## Screening crystals of space group P2_1/m that contain sulfur by density and band gap

This screening covered 9 crystals of space group P2_1/m that contain sulfur. Their density and band gap were computed with rev-vdW-DF2 in VASP 6.6.1 and are collected in the table.

| crystal | density (g/cm³) | band gap (eV) |
|---|---|---|
| ZrS3 | 3.76 | 1.0 |
| Sn3S2 | 5.27 | 0.0 |
| PtSeS | 8.70 | 0.0 |
| ReMoS4 | 6.27 | 0.0 |
| P4S5 | 2.33 | 2.1 |
| HfS3 | 5.64 | 1.0 |
| Pt2Se3S | 9.11 | 0.0 |
| TiS3 | 3.26 | 0.3 |
| MoS2 | 4.89 | 0.0 |

P4S5 and Pt2Se3S mark the lower and upper limits of the density, with 2.33 g/cm³ and 9.11 g/cm³ respectively. Crystals with a larger band gap tend to have a lower density, though not without exceptions.

The trend has exceptions. HfS3 has a larger band gap than MoS2 (1.0 eV against 0.0 eV), yet its density, 5.64 g/cm³, is higher than that of MoS2, 4.89 g/cm³. The density climbs without a break along TiS3 3.26 g/cm³, ZrS3 3.76 g/cm³, HfS3 5.64 g/cm³, where one element is replaced by the one below it in the periodic table.